Calculated with PBE in GPAW 26.7.0 with local orbitals, the work function, surface energy and band gap of 7 films that contain phosphorus are summarized in the following table.

```
crystal     crystal structure    film  work function (eV)  surface energy (J/m²)  band gap (eV)
BP(11-20)                R-3m   4.8 Å                 5.2                    2.0            0.0
TaPO(010)              P2_1/c   8.5 Å                 4.6                    1.3            0.0
CoReP(010)               Pnma   7.6 Å                 5.0                    2.4            0.0
VP(10-10)           NiAs type   5.4 Å                 4.9                    1.6            0.0
Ir2P(111)        antifluorite   9.7 Å                 5.0                    1.9            0.0
ScP(001)            rock salt  15.9 Å                 4.4                    0.8            0.0
InP(001)            rock salt  11.1 Å                 4.6                    0.3            0.0
```

A larger work function is, for most entries, accompanied by a higher surface energy. Exceptions do occur. BP(11-20) has a larger work function than CoReP(010) (5.2 eV against 5.0 eV), yet its surface energy is lower (2.0 J/m² against 2.4 J/m²).